The change in volume per atom, distance to the site's neighbours and density of states near the Fermi level shown here for 9 point defects in crystals that contain tungsten come from optB88-vdW calculations run in CP2K.

```
crystal    crystal structure                      defect  change in volume (%)  mean distance to neighbours (Å)  DOS within 0.4 eV of the Fermi level (states/eV per atom)
NbWTe2S2               P-6m2  In-doped, cell of 24 atoms                   4.1                           2.6745                                                        0.7
W2Te3S                    Pm                      25% Sb                   3.5                           2.7268                                                        0.5
TaWSeS3                 P3m1                    5.56% Sb                   2.4                           2.9421                                                        0.4
TaWS4                  P-6m2  Al-doped, cell of 24 atoms                   1.3                           2.4526                                                        0.5
VCrWN3                  P3m1                     16.7% C                   0.2                           2.1122                                                        0.6
Ta2WMoSi8               Cmm2                      25% Nb                   0.1                           2.6823                                                        0.3
NbWSe4                 P-6m2                     6.25% P                  -0.6                           2.4286                                                        0.5
ReWMo2Se8               Imm2                     6.25% P                  -1.9                           2.4345                                                        0.3
ReWMo2S8                Imm2                     12.5% N                  -3.5                           2.0420                                                        0.1
```

In most cases, the crystals whose change in volume per atom is larger also have a higher density of states near the Fermi level. Against the tendency, W2Te3S with 25% Sb has a larger change in volume per atom than VCrWN3 with 16.7% C (3.5 % against 0.2 %) and still a density of states near the Fermi level that is lower, 0.5 states/eV per atom against 0.6 states/eV per atom. Density of states near the Fermi level averages 0.2 states/eV per atom among the 3 crystals that contain molybdenum and 0.5 states/eV per atom among the others. Of all entries, In-doped NbWTe2S2 has the highest density of states near the Fermi level, at 0.7 states/eV per atom, and ReWMo2S8 with 12.5% N the lowest, at 0.1 states/eV per atom.